### Results for crystals that contain titanium: maximum atomic spin moment and density of states near the Fermi level

Below are 8 crystals that contain titanium with their maximum atomic spin moment and density of states near the Fermi level. The values come from calculations with PBEsol, run in VASP 6.6.1.

| crystal | structure | max. spin moment of an atom (μB) | DOS within 0.2 eV of the Fermi level (states/eV per atom) |
|---|---|---|---|
| ScTiAlBiO6 | R3 | 0.193 | 0.3 |
| Sr2TiMoO6 | I4/m | 0.000 | 0.3 |
| TiP | P6_3/mmc | 0.152 | 0.4 |
| SrTi3O6 | P4/mmm | 1.449 | 0.4 |
| KTiPBr | R3m | 0.767 | 0.5 |
| TiMnSi2Pb2 | C2/m | 3.620 | 0.7 |
| TiMnZnPb | Pmm2 | 3.008 | 0.8 |
| TiCo3 | I4/mmm | 1.138 | 1.3 |

Of these crystals, 3 contain oxygen. Their mean density of states near the Fermi level is 0.3 states/eV per atom, against 0.7 states/eV per atom for the others. Crystals with a larger maximum atomic spin moment mostly have a higher density of states near the Fermi level too. Compare TiMnSi2Pb2 and TiCo3. The maximum atomic spin moment is larger for TiMnSi2Pb2 (3.620 μB) than for TiCo3 (1.138 μB). The density of states near the Fermi level is lower for TiMnSi2Pb2 (0.7 states/eV per atom) than for TiCo3 (1.3 states/eV per atom).